Below are 7 crystals of space group P4mm that contain silicon with their formation energy, Fermi velocity, lattice parameter a and density. The values come from LDA calculations in VASP 6.6.1.

| crystal | formation energy (eV/atom) | mean Fermi velocity (×10⁵ m/s) | a (Å) | density (g/cm³) |
|---|---|---|---|---|
| CoNiSi2 | -0.57 | 3.4 | 3.06 | 6.592 |
| NiPdSi2 | -0.52 | 6.5 | 3.21 | 7.352 |
| CoNiSiGe | -0.40 | 3.6 | 3.13 | 7.824 |
| CoNiSiSn | -0.21 | 3.5 | 3.22 | 8.282 |
| NiPtSi2 | -0.56 | 5.8 | 3.25 | 10.081 |
| NiIrSi2 | -0.55 | 4.4 | 3.18 | 10.274 |
| TaCoNiSi | -0.35 | 2.5 | 2.82 | 11.248 |

- Crystals with a larger lattice parameter a mostly have a higher Fermi velocity as well.
- Compare CoNiSiSn with NiIrSi2: the lattice parameter a is 3.22 Å and 3.18 Å respectively, so CoNiSiSn has the larger lattice parameter a, yet its Fermi velocity is lower (3.5 ×10⁵ m/s against 4.4 ×10⁵ m/s).
- Crystals that contain cobalt (4 of them) have an average lattice parameter a of 3.06 Å, and the others one of 3.21 Å.